## Density and mean nearest-neighbour distance across crystals that contain zirconium

Values for density and mean nearest-neighbour distance of 14 crystals that contain zirconium come from PET-MAD-S 1.6 calculations run in UPET. The mean atomic mass is not a computed result, it follows from the formula.

| crystal | density (g/cm³) | mean atomic mass (u) | mean nearest-neighbour distance (Å) |
|---|---|---|---|
| Zr2Ta3NbSn2 (Pm) | 11.1 | 132 | 2.74 |
| ZrTa2N3 (C2/m) | 12.2 | 83 | 2.16 |
| ZrNbPb2O6 (Fm-3m) | 8.4 | 69 | 2.19 |
| Zr4WSi5 (R-3m) | 6.2 | 69 | 2.63 |
| ZrTaNb4N6 (P3m1) | 9.3 | 61 | 2.21 |
| ZrTiSiGe (Pmmm) | 5.9 | 60 | 2.69 |
| ZrTi3Si2Ge2 (Pmmm) | 5.6 | 55 | 2.64 |
| Ba4Zr3TiO12 (P4/mmm) | 6.2 | 53 | 2.22 |
| Zr2HfTi2N5 (I4/mmm) | 7.8 | 53 | 2.19 |
| Zr3HfO8 (Pmm2) | 7.1 | 48 | 2.07 |
| ZrHfTi3N5 (Imm2) | 7.6 | 48 | 2.16 |
| ZrSnH3 (Cmcm) | 5.9 | 43 | 1.97 |
| ZrTiO4 (Pmn2_1) | 3.0 | 34 | 1.89 |
| ZrSi2O6 (C2) | 2.9 | 27 | 1.65 |

The highest density belongs to ZrTa2N3 (12.2 g/cm³) and the lowest to ZrSi2O6 (2.9 g/cm³). Crystals with a higher mean atomic mass mostly have a higher density too. An exception: ZrTiSiGe has a higher mean atomic mass than ZrHfTi3N5 (60 u, 48 u), and still its density is lower (5.9 g/cm³, 7.6 g/cm³). The reason ZrTiSiGe comes out less dense than ZrHfTi3N5, despite heavier atoms, is its volume per atom of 17.0 Å³ against 10.6 Å³. Since density is mass per atom divided by volume per atom, the extra room outweighs the extra mass. Averaged over the 3 crystals that contain tantalum, the density is 10.9 g/cm³, against 6.1 g/cm³ for the rest.